### Calculated work function and density of states near the Fermi level for films with (10-10) faces

Below you'll find work function and density of states near the Fermi level for 12 films with (10-10) faces. These are calculated values. I used CP2K with rev-vdW-DF2. All crystal structures come from an earlier relaxation with PBEsol.

| crystal | crystal structure | film | work function (eV) | DOS within 0.2 eV of the Fermi level (states/eV per atom) |
|---|---|---|---|---|
| VP(10-10) | NiAs type | 13.4 Å | 5.0 | 0.810 |
| Si2C(10-10) | P-3m1 | 5.5 Å | 4.9 | 0.337 |
| Os(10-10) | hcp | 9.4 Å | 4.8 | 0.964 |
| Tc(10-10) | hcp | 11.8 Å | 4.8 | 0.944 |
| Ta2NbC3(10-10) | P-3m1 | 5.4 Å | 4.6 | 0.369 |
| ZnAu(10-10) | NiAs type | 10.2 Å | 4.5 | 0.165 |
| LiAuSn2(10-10) | P-3m1 | 3.8 Å | 4.3 | 0.447 |
| TiNb3Al2Ru6(10-10) | P-3m1 | 11.3 Å | 4.2 | 0.580 |
| Zr2HfN3(10-10) | P-3m1 | 11.1 Å | 4.1 | 0.393 |
| GeSn(10-10) | P-3m1 | 7.4 Å, H-capped | 4.0 | 0.057 |
| Ta3MoC2(10-10) | – | 11 Å, Mo at the surface | 3.9 | 0.612 |
| Ta2C(10-10) | – | 11 Å, Ta at the surface | 3.9 | 0.690 |

I see no clear link between density of states near the Fermi level and work function in this table. I split the table. The 3 crystals that contain tantalum average 4.1 eV in work function. The remaining ones average 4.5 eV.